**Calculated lattice parameter a and density of crystals of the Cu3Au type**

Listed below are the lattice parameter a and density of 12 crystals of the Cu3Au type, each of them calculated at the r2SCAN level with VASP.

| crystal | a (Å) | density (g/cm³) |
|---|---|---|
| Co3Ni | 3.4980 | 9.136 |
| NiTc3 | 3.7518 | 11.082 |
| V3Pt | 3.8113 | 10.435 |
| Al3Cu | 3.8854 | 4.090 |
| AgPt3 | 3.9721 | 18.366 |
| Au3Pt | 4.0785 | 19.238 |
| Ag3W | 4.0813 | 12.394 |
| LuAl3 | 4.1726 | 5.849 |
| ZrCd3 | 4.3889 | 8.416 |
| AlIn3 | 4.5852 | 6.398 |
| CaCd3 | 4.6144 | 6.377 |
| ThBi3 | 4.9556 | 11.721 |

Of all the crystals listed, Au3Pt shows the highest density (19.238 g/cm³), while the lowest density belongs to Al3Cu (4.090 g/cm³). In this table, the lattice parameter a and the density do not appear to be related in any clear way. Au3Pt and Ag3W have nearly the same lattice parameter a, 4.0785 Å and 4.0813 Å, yet their values of density differ clearly, at 19.238 g/cm³ and 12.394 g/cm³. For the 3 crystals that contain platinum, the density averages 16.013 g/cm³, whereas for the remaining crystals it averages 8.385 g/cm³.